### Band gap and bulk modulus of crystals that contain oxygen

I ran PBEsol calculations in the unnamed plane-wave code for 8 crystals that contain oxygen, and the table gives the resulting band gap and bulk modulus. The mean atomic mass was not a result of the calculations but followed from the formula.

| crystal | structure | band gap (eV) | mean atomic mass (u) | bulk modulus (GPa) |
|---|---|---|---|---|
| ErVO4 | I4_1/amd | 0.5 | 47.0 | 134 |
| InGaZnO4 | R3m | 1.2 | 44.8 | 172 |
| Li2MnO3 | C2/m | 1.4 | 19.5 | 123 |
| Li2O2 | P6_3/mmc | 2.2 | 11.5 | 76 |
| CdCO3 | R-3c | 2.8 | 34.5 | 96 |
| BaScO2F | P4/mmm | 3.1 | 46.7 | 128 |
| GaAsO4 | P3_121 | 3.3 | 34.8 | 33 |
| LuAsO4 | I4_1/amd | 3.8 | 52.3 | 142 |

There was a general tendency for a higher mean atomic mass to go with a higher bulk modulus. ErVO4 and InGaZnO4 did not fit this. The mean atomic mass of ErVO4 was higher (47.0 u against 44.8 u), but its bulk modulus was lower, 134 GPa against 172 GPa. With almost equal mean atomic mass, 34.5 u for CdCO3 and 34.8 u for GaAsO4, the two still differed clearly in bulk modulus, 96 GPa against 33 GPa.